The band gaps of crystals that contain lithium

For 7 crystals that contain lithium, the band gaps were calculated with WC, using FLEUR MaX-R8.1, and are collected in the table below. All crystal structures had first been relaxed with r2SCAN, and the calculations start from these. Unlike the other columns, the mean atomic mass comes from the formula alone and was not calculated.

| crystal | mean atomic mass (u) | band gap (eV) |
|---|---|---|
| LiCl (rock salt) | 21.20 | 6.25 |
| LiAlO2 (I4_1/amd) | 16.48 | 6.14 |
| NaLiY2S4 (P-1) | 42.00 | 1.85 |
| Li2Cu2TeSe (P4mm) | 57.92 | 0.68 |
| Li3Sb (P6_3/mmc) | 35.65 | 0.46 |
| LiCoNiGe (F-43m) | 49.30 | 0.00 |
| LiCo2Ge (Heusler) | 49.36 | 0.00 |

There is a general trend in the table. When the mean atomic mass is higher, the band gap is in most cases smaller. Compare Li2Cu2TeSe with LiCoNiGe: the mean atomic mass is higher for Li2Cu2TeSe (57.92 u) than for LiCoNiGe (49.30 u), while the band gap of Li2Cu2TeSe (0.68 eV) is larger than that of LiCoNiGe (0.00 eV). This is an exception to the tendency. Band gaps calculated with WC are usually smaller than measured ones. The calculations say nothing about whether all of these crystals can be made. Some of them have so far only been described on paper.